Calculations with PBE, run in the unnamed plane-wave code, supply the distance to the site's neighbours and change in volume per atom of the 6 point defects in crystals that contain tin in the table.

| crystal | crystal structure | defect | mean distance to neighbours (Å) | change in volume (%) |
|---|---|---|---|---|
| KSn2Cl5 | I4/mcm | Cs-doped, cell of 32 atoms | 3.6258 | 3.2 |
| Sn3Te2S | P-3m1 | In-doped, cell of 24 atoms | 3.1958 | -0.3 |
| Si4GeSn3 | P2 | 12.5% Bi | 2.7902 | 6.1 |
| GeSn | wurtzite | P-doped, cell of 48 atoms | 2.6661 | 0.0 |
| Ag8SnSe6 | Pmn2_1 | Zn-doped, cell of 30 atoms | 2.4991 | -0.9 |
| Mn3SnN | R-3m | C-doped, cell of 30 atoms | 1.9969 | -0.7 |

At the top of the range in distance to the site's neighbours stands Cs-doped KSn2Cl5 with 3.6258 Å. At the bottom stands C-doped Mn3SnN with 1.9969 Å. The table shows a tendency for the distance to the site's neighbours to increase along with the change in volume per atom. Si4GeSn3 with 12.5% Bi and Cs-doped KSn2Cl5 run against this trend: Si4GeSn3 with 12.5% Bi has the larger change in volume per atom (6.1 % against 3.2 %), yet its distance to the site's neighbours is smaller, 2.7902 Å against 3.6258 Å.